Calculations with PBEsol in VASP gave the surface energy, density of states near the Fermi level and work function of 12 films that contain silicon. The table shows the results.

| crystal | crystal structure | film | surface energy (J/m²) | DOS within 0.2 eV of the Fermi level (states/eV per atom) | work function (eV) |
|---|---|---|---|---|---|
| NiSi(010) | Pmmn | 8.1 Å | 1.901 | 0.32 | 4.91 |
| CoNiSi4(100) | P4/nmm | 7.5 Å | 1.752 | 0.40 | 5.04 |
| WSiGe(001) | C2/m | 12.1 Å | 1.575 | 0.43 | 4.91 |
| HfTiSi4(001) | P2/c | 8.4 Å | 2.385 | 0.54 | 4.17 |
| WMoSi2Ge2(100) | C2/m | 12.0 Å | 2.181 | 0.56 | 4.48 |
| CoAgSi4(11-20) | R-3m | 3.8 Å | 1.295 | 0.60 | 4.79 |
| TiTaSi4(100) | Amm2 | 5.3 Å | 2.155 | 0.64 | 4.68 |
| W3Si4Ge2(100) | Fmm2 | 4.6 Å | 2.188 | 0.65 | 4.77 |
| ZrTiSiGe(010) | P2_1/m | 7.4 Å | 1.866 | 0.65 | 3.76 |
| NbSi2(0001) | P6_422 | 11.0 Å | 2.536 | 0.75 | 4.12 |
| HfTaSi(010) | Pnma | 5.4 Å | 2.840 | 0.91 | 3.85 |
| Co2Si(100) | Pnma | 7.2 Å | 2.735 | 1.16 | 4.54 |

The density of states near the Fermi level and the surface energy tend to rise together. A higher density of states near the Fermi level usually goes with a higher surface energy. ZrTiSiGe(010) and HfTiSi4(001) break the pattern. The density of states near the Fermi level is 0.65 states/eV per atom for ZrTiSiGe(010) and 0.54 states/eV per atom for HfTiSi4(001). The surface energy is 1.866 J/m² for ZrTiSiGe(010) and 2.385 J/m² for HfTiSi4(001), so that of ZrTiSiGe(010) is lower. The surface energy ranges from 1.295 J/m² for CoAgSi4(11-20) to 2.840 J/m² for HfTaSi(010).